**Volume per atom, minimum direct gap and density of crystals of three elements**

For 8 crystals of three elements, the volume per atom, minimum direct gap and density were calculated with PBEsol, using Quantum ESPRESSO, and the results are collected in the following table.

```
crystal,structure,volume per atom (Å³),minimum direct gap (eV),density (g/cm³)
CuAgS,Pnma,16.9,0.6,6.67
GaAl3As4,R3m,22.8,1.2,4.10
B3Sb2As,Imm2,16.4,1.2,5.93
Sc3InN4,P-6m2,13.5,1.3,4.71
TiSi5N8,I-4,10.1,2.7,3.54
SrMgO4,I422,11.5,2.8,4.25
BaCO3,R32,16.8,4.2,3.90
AlPO4,C222_1,15.0,5.5,2.26
```

The density and the minimum direct gap tend to move in opposite directions: where the density is higher, the minimum direct gap is usually smaller. Not every pair follows this pattern. For Sc3InN4 the density is 4.71 g/cm³ and for GaAl3As4 it is 4.10 g/cm³, so Sc3InN4 has the higher density, yet the minimum direct gap of Sc3InN4, 1.3 eV, is larger than the 1.2 eV of GaAl3As4. Of the crystals in the table, 3 contain oxygen. Their mean density is 3.47 g/cm³, and that of the others 4.99 g/cm³.